# Calculated Young's modulus, elastic constant C13 and elastic constant C44 of crystals of two elements

We calculated the Young's modulus, elastic constant C13 and elastic constant C44 of 17 crystals of two elements with PBE+D3(BJ) in Quantum ESPRESSO. The results are collected in the table.

```
crystal  structure  Young's modulus (GPa)  C13 (GPa)  C44 (GPa)
MgI2     CdI2 type                   26.6          6          6
MgBr2    CdI2 type                   29.0          7          5
MgCl2         R-3m                   31.7          7          5
CdCl2    CdI2 type                   25.4         10          6
InTe         P-6m2                   34.2         12         11
SnS2        P6_3mc                   58.0         12         12
SnO2     CdI2 type                   88.8         14          8
InS       P6_3/mmc                   41.5         14         10
HgS         P3_221                   34.6         16         19
SnSe2    CdI2 type                   48.8         19         10
HgSe        P3_221                   36.8         23         19
P2Se3         R-3m                   81.3         23         25
HgTe        P3_221                   38.8         24         20
BaCl2        P-62m                   40.1         25         17
InN       wurtzite                  138.2         83         46
ZnO       wurtzite                  105.1        104         34
AlN       wurtzite                  305.2        104        114
```

The Young's modulus ranges from 25.4 GPa for CdCl2 to 305.2 GPa for AlN. In general, the Young's modulus is higher where the elastic constant C13 is higher. HgTe does not follow this tendency: its elastic constant C13 is higher than that of SnO2 (24 GPa compared with 14 GPa), yet its Young's modulus is lower (38.8 GPa compared with 88.8 GPa). Along HgS 34.6 GPa, HgSe 36.8 GPa, HgTe 38.8 GPa, where a single element moves down its group, the Young's modulus grows at each step.